This table lists the mean nearest-neighbour distance and density of 13 crystals that contain magnesium, which I calculated with rigid-ion Morse in LAMMPS 22 Jul 2025.

<table>
<tr><th>crystal</th><th>structure</th><th>mean nearest-neighbour distance (Å)</th><th>density (g/cm³)</th></tr>
<tr><td>MgZnSn2O6</td><td>R3</td><td>2.02</td><td>6.198</td></tr>
<tr><td>MgZnSn2O6</td><td>Pm</td><td>2.02</td><td>6.032</td></tr>
<tr><td>MgNi3O4</td><td>Pm-3m</td><td>2.10</td><td>5.918</td></tr>
<tr><td>MgZnO2</td><td>R-3m</td><td>2.10</td><td>5.440</td></tr>
<tr><td>MgSnO3</td><td>I4/mcm</td><td>2.07</td><td>5.315</td></tr>
<tr><td>BaSrCaMgSn2O8</td><td>P3m1</td><td>2.04</td><td>5.011</td></tr>
<tr><td>MgZn2O3</td><td>C222</td><td>1.97</td><td>4.760</td></tr>
<tr><td>MgZn2SiO5</td><td>P4/nmm</td><td>1.79</td><td>4.626</td></tr>
<tr><td>Mg4ZrSnO8</td><td>P2/m</td><td>2.03</td><td>4.531</td></tr>
<tr><td>MgMnO2</td><td>C2/m</td><td>2.16</td><td>4.523</td></tr>
<tr><td>Mg4CoO5</td><td>Immm</td><td>2.12</td><td>4.114</td></tr>
<tr><td>Mg2ZnO3</td><td>P-6m2</td><td>2.01</td><td>4.035</td></tr>
<tr><td>MgZn3Si4O12</td><td>C2</td><td>1.67</td><td>3.929</td></tr>
</table>

Across this table, the mean nearest-neighbour distance shows no clear dependence on the density. The mean nearest-neighbour distance is largest for MgMnO2, at 2.16 Å, and smallest for MgZn3Si4O12, at 1.67 Å.